### Computed density and maximum atomic spin moment for a set of crystals of three elements

The table below lists the density and maximum atomic spin moment of 11 crystals of three elements. All values were calculated with LDA in VASP.

| crystal | density (g/cm³) | max. spin moment of an atom (μB) |
|---|---|---|
| Mn2FePt3 (Cmmm) | 15.92 | 2.54 |
| TiInNi (Amm2) | 7.84 | 0.47 |
| Y2Ru2O7 (Fd-3m) | 6.55 | 0.17 |
| CrAuO2 (C2/m) | 10.45 | 2.50 |
| Co2Cu11Ag3 (P3m1) | 9.90 | 1.52 |
| Co2IBr3 (P-6m2) | 5.79 | 0.98 |
| TaVSe5 (Pmma) | 6.38 | 0.82 |
| LaFeO3 (Imma) | 7.48 | 2.21 |
| Eu2TiO4 (I4/mmm) | 7.84 | 6.50 |
| Fe3Ni3Au2 (P2/m) | 12.59 | 2.64 |
| Fe2Ni9Pt (P4/mmm) | 10.87 | 2.66 |

In most cases, a higher density goes together with a larger maximum atomic spin moment. Compare Mn2FePt3 and Eu2TiO4: the density is higher for Mn2FePt3 (15.92 g/cm³ as opposed to 7.84 g/cm³), yet the maximum atomic spin moment of Mn2FePt3 is smaller, at 2.54 μB against 6.50 μB.